**Results of a calculation of band gaps for crystals of space group P31m**

We calculated the band gaps of 9 crystals of space group P31m with LDA as implemented in VASP 6.6.1, and the table that follows reports the values obtained. All calculations start from crystal structures that had been relaxed beforehand with PBEsol. No calculation was needed for the mean atomic mass, which is obtained directly from the chemical formula.

```
crystal,band gap (eV),mean atomic mass (u)
Al5GaN6,3.80,24.06
Sc2Al3InN6,2.67,30.81
AlIn2B3N6,2.02,31.09
AlGa3In2N6,1.28,45.82
ZnBe3Cd2Te3Se3,1.20,78.08
Cd6SeS5,0.86,76.14
Cd6Se5S,0.49,91.78
VRuSi,0.00,60.03
Hg6Te3SeS2,0.00,144.12
```

The mean band gap amounts to 2.44 eV among the 4 crystals that contain aluminium and to 0.51 eV among the remaining ones. Crystals with a higher mean atomic mass tend to have a smaller band gap, although the trend is not strict. One pair that departs from this trend is ZnBe3Cd2Te3Se3 and VRuSi. Although the mean atomic mass of ZnBe3Cd2Te3Se3 is higher (78.08 u compared with 60.03 u), its band gap of 1.20 eV is larger than the 0.00 eV found for VRuSi.